Calculated maximum shift of a host atom and density of states near the Fermi level of point defects in crystals that contain gold

We compute the maximum shift of a host atom and density of states near the Fermi level of 7 point defects in crystals that contain gold with PBE, using VASP 6.6.1, and collect the results in the table below.

| crystal | crystal structure | defect | max. shift of a host atom (Å) | DOS within 0.4 eV of the Fermi level (states/eV per atom) |
|---|---|---|---|---|
| LuInAu2 | Heusler | Lu-on-In antisite, cell of 32 atoms | 0.08 | 0.39 |
| CuAu7 | Fm-3m | N interstitial, cell of 33 atoms | 0.27 | 0.35 |
| Cu3Au | Cu3Au type | N interstitial, cell of 33 atoms | 0.10 | 0.33 |
| SrAu2 | P6/mmm | Au interstitial, cell of 37 atoms | 1.30 | 0.32 |
| Li2Cd4AgAu | R3m | Cd vacancy (next to 1 Ag, 1 Au and 6 Li), cell of 31 atoms | 0.28 | 0.30 |
| MgAu | CsCl type | Mg-on-Au antisite, cell of 32 atoms | 0.16 | 0.29 |
| CuAu2 | P-3m1 | H interstitial, cell of 28 atoms | 0.10 | 0.29 |

The entries do not reveal a consistent dependence of the maximum shift of a host atom on the density of states near the Fermi level. The largest maximum shift of a host atom belongs to the Au interstitial in SrAu2 (1.30 Å) and the smallest maximum shift of a host atom to the Lu-on-In antisite in LuInAu2 (0.08 Å).